I computed the lattice parameter a and density of 11 crystals with the cubic Laves structure at the LDA level with GPAW, and the table below summarizes the values. The column with the mean atomic mass is determined by the formula of each crystal rather than by the calculations.

| crystal | a (Å) | mean atomic mass (u) | density (g/cm³) |
|---|---|---|---|
| CaPt2 | 7.5360 | 143.4 | 13.4 |
| ZrCo2 | 6.7398 | 69.7 | 9.1 |
| CaRh2 | 7.3928 | 82.0 | 8.1 |
| LaPt2 | 7.6928 | 176.4 | 15.4 |
| SrPd2 | 7.6943 | 100.2 | 8.8 |
| HfCo2 | 6.7098 | 98.8 | 13.0 |
| YIr2 | 7.4325 | 157.8 | 15.3 |
| Au2Pb | 7.9049 | 200.4 | 16.2 |
| LuNi2 | 6.8762 | 97.5 | 11.9 |
| YPt2 | 7.5308 | 159.7 | 14.9 |
| LuRh2 | 7.3138 | 126.9 | 12.9 |

- Of the crystals in the table, Au2Pb has the largest lattice parameter a (7.9049 Å) and HfCo2 the smallest (6.7098 Å).
- Crystals with a larger lattice parameter a tend to have a higher mean atomic mass as well, although the trend is not without exceptions.
- The tendency does not hold for SrPd2 and YIr2. The lattice parameter a of SrPd2 is larger (7.6943 Å, against 7.4325 Å for YIr2). Its mean atomic mass is lower (100.2 u, against 157.8 u).
- Although their lattice parameters a are almost equal, at 7.3928 Å for CaRh2 and 7.4325 Å for YIr2, the mean atomic mass differs clearly: 82.0 u against 157.8 u.